Results for point defects in crystals that contain iridium: outward shift of the neighbours and defect formation energy

The table below collects the outward shift of the neighbours and defect formation energy of 18 point defects in crystals that contain iridium, all of which were calculated with MACE-MPA-0 in MACE.

| crystal | crystal structure | defect | mean outward shift of neighbours (Å) | defect formation energy (eV) |
|---|---|---|---|---|
| AlIr | CsCl type | Al-on-Ir antisite, cell of 64 atoms | 0.064 | 0.46 |
| RhIr3O8 | P2/m | Ir vacancy (site 1 of 2), cell of 23 atoms | 0.143 | 3.34 |
| Ir5Ru3 | Amm2 | Ru vacancy (site 1 of 3), cell of 31 atoms | -0.015 | 1.82 |
| Ti4Ni3IrSi4 | Pm | Ti vacancy (next to 2 Ir, 4 Ni and 5 Si), cell of 23 atoms | -0.025 | 3.39 |
| Al2CuIr | Cmme | Al vacancy (12-fold site), cell of 31 atoms | -0.052 | 2.02 |
| CoIr | R-3m | Ir vacancy, −1.5% biaxial strain in the (0001) plane, cell of 31 atoms | -0.042 | 1.75 |
| Co3Ir | P-6m2 | Co vacancy (next to 9 Co and 3 Ir), cell of 35 atoms | -0.005 | 1.72 |
| IrSnO4 | I4_1md | Sn-on-Ir antisite, cell of 24 atoms | 0.046 | -2.68 |
| CuIrGeS4 | Imma | S vacancy (next to 1 Cu, 1 Ge and 2 Ir), cell of 27 atoms | 0.214 | 2.21 |
| IrGeP | Pmn2_1 | Ge-on-Ir antisite, cell of 24 atoms | 0.086 | 2.22 |
| HfIr3 | Cu3Au type | Ir vacancy, cell of 31 atoms | -0.014 | 1.69 |
| YIr2 | cubic Laves | Ir-on-Y antisite, cell of 24 atoms | -0.056 | 5.00 |
| PaIr3 | P4/mmm | Pa-on-Ir antisite (site 2 of 2), +2.4% biaxial strain in the (001) plane, cell of 32 atoms | 0.053 | 5.16 |
| NiIrAs | P4/nmm | Ir-on-Ni antisite, cell of 24 atoms | 0.050 | 0.91 |
| YCoIrSi2 | I-4m2 | Y-on-Co antisite, cell of 25 atoms | 0.292 | 2.57 |
| IrRu | P4/mmm | Ir vacancy, cell of 31 atoms | -0.021 | 2.77 |
| Ir3RuO8 | Cmmm | O vacancy (site 1 of 3), cell of 23 atoms | -0.163 | 3.84 |
| Cs2LiIrC6N6 | Fm-3m | Cs vacancy, cell of 31 atoms | 0.010 | 3.55 |

In this table, the outward shift of the neighbours and the defect formation energy do not appear to be related in any clear way. The mean outward shift of the neighbours is -0.066 Å among the 3 crystals that contain ruthenium and 0.051 Å among those that do not. Of all the crystals listed, the Y-on-Co antisite in YCoIrSi2 shows the largest outward shift of the neighbours (0.292 Å), while the smallest outward shift of the neighbours belongs to the O vacancy in Ir3RuO8 (-0.163 Å). The defect energies are those of neutral defects, with atoms exchanged with the pure elements.